The table lists the density, Young's modulus and Poisson's ratio of 16 crystals of space group Cm, calculated with SevenNet-0 in SevenNet 0.13.0.

<table>
<tr><th>crystal</th><th>density (g/cm³)</th><th>Young's modulus (GPa)</th><th>Poisson's ratio</th></tr>
<tr><td>Si2GeO6</td><td>4.58</td><td>294</td><td>0.2624</td></tr>
<tr><td>In6As5P</td><td>5.23</td><td>48</td><td>0.3173</td></tr>
<tr><td>MgCd4Se2S3</td><td>5.62</td><td>65</td><td>0.3306</td></tr>
<tr><td>GaIn4Sb2As3</td><td>5.35</td><td>41</td><td>0.3370</td></tr>
<tr><td>Al3GaIn2P3N3</td><td>4.16</td><td>78</td><td>0.3416</td></tr>
<tr><td>AlB5Sb6</td><td>5.69</td><td>87</td><td>0.3509</td></tr>
<tr><td>Cd3Pb3Te3Se2S</td><td>7.42</td><td>40</td><td>0.3529</td></tr>
<tr><td>Zn2Al3GaO8</td><td>4.71</td><td>155</td><td>0.3530</td></tr>
<tr><td>Ag2HgSiTeSe2O</td><td>6.01</td><td>24</td><td>0.3543</td></tr>
<tr><td>MgCd4HgS6</td><td>4.63</td><td>41</td><td>0.3671</td></tr>
<tr><td>Si5Ge3PbC3</td><td>5.14</td><td>71</td><td>0.3690</td></tr>
<tr><td>NiCu2Ir</td><td>12.69</td><td>146</td><td>0.3709</td></tr>
<tr><td>MgZn3Cd2O6</td><td>5.44</td><td>87</td><td>0.3738</td></tr>
<tr><td>NbSb3O10</td><td>5.07</td><td>72</td><td>0.3765</td></tr>
<tr><td>FeNi3B4</td><td>7.09</td><td>178</td><td>0.3844</td></tr>
<tr><td>Sc2Al3InCd3O12</td><td>5.20</td><td>102</td><td>0.3868</td></tr>
</table>

In this table the Poisson's ratio and the Young's modulus show no clear relation.